### The maximum zone-centre phonon frequency without LO shift and minimum optical phonon frequency of crystals of three elements

Calculations with vdW-DF2, performed in SIESTA, provide the maximum zone-centre phonon frequency without LO shift and minimum optical phonon frequency of 9 crystals of three elements, which are shown in the table.

```
crystal         max. phonon at Γ, no LO shift (cm⁻¹)  min. optical phonon at Γ (cm⁻¹)
B2PN (P-6m2)                                    1295                          -270.08
AlInO3 (R3m)                                     602                           170.95
TaWN2 (Pmm2)                                     558                           118.61
ZnSnO2 (P4mm)                                    472                           150.46
SrWS4 (I4_1/a)                                   453                            34.58
CaClF (P4/nmm)                                   332                           130.28
SrClF (P4/nmm)                                   305                           102.32
TiPbCl6 (R3)                                     298                            35.47
BaClF (P4/nmm)                                   283                            80.20
```

Of all the entries, B2PN shows the lowest minimum optical phonon frequency and AlInO3 the highest, with values of -270.08 cm⁻¹ and 170.95 cm⁻¹ respectively. Knowing the maximum zone-centre phonon frequency without LO shift of a crystal in this table does not allow a reliable guess at its minimum optical phonon frequency. The minimum optical phonon frequency decreases steadily along the series CaClF 130.28 cm⁻¹, SrClF 102.32 cm⁻¹, BaClF 80.20 cm⁻¹, in which one element is replaced by the next one down its group. By convention, the table gives imaginary phonon frequencies as negative values. When a structure has an imaginary frequency, it is not stable in that form.